### Table of formation energies for crystals that contain tantalum

For 11 crystals that contain tantalum, the formation energies were calculated with PBEsol, using GPAW, and are collected in the table. The mean atomic mass is derived from the chemical formula rather than from the calculations.

```
crystal,structure,mean atomic mass (u),formation energy (eV/atom)
Ta2Ge2SnC,I-4m2,106,0.308
YTaW4,F-43m,168,0.103
ZrTa7Si8,Amm2,99,-0.364
TiTa5C6,C2/m,85,-0.739
Ta2NbWS8,P-1,75,-0.840
Ta2InSnS4,P-6m2,90,-0.947
TaNb5P6,Pmm2,69,-1.090
Sr2TaAlS6,C2/m,58,-1.436
TaNbSb2O10,Pm,48,-2.013
BaCaTa2O6,Fm-3m,64,-2.887
ZrHfTa2O8,Pm,63,-2.997
```

At the top of the range in formation energy stands Ta2Ge2SnC with 0.308 eV/atom. At the bottom stands ZrHfTa2O8 with −2.997 eV/atom. Where the mean atomic mass is higher, the formation energy is usually higher too.

Not all crystals follow this pattern. For BaCaTa2O6, the mean atomic mass is 64 u and thus higher than the 58 u of Sr2TaAlS6, while the formation energy of BaCaTa2O6 (−2.887 eV/atom) is lower than that of Sr2TaAlS6 (−1.436 eV/atom). Another exception is found for ZrHfTa2O8 and TaNbSb2O10. Although ZrHfTa2O8 has the higher mean atomic mass (63 u against 48 u), its formation energy of −2.997 eV/atom is lower than that of TaNbSb2O10 (−2.013 eV/atom). The 3 crystals that contain oxygen have a mean formation energy of −2.632 eV/atom, against −0.626 eV/atom for the remaining crystals.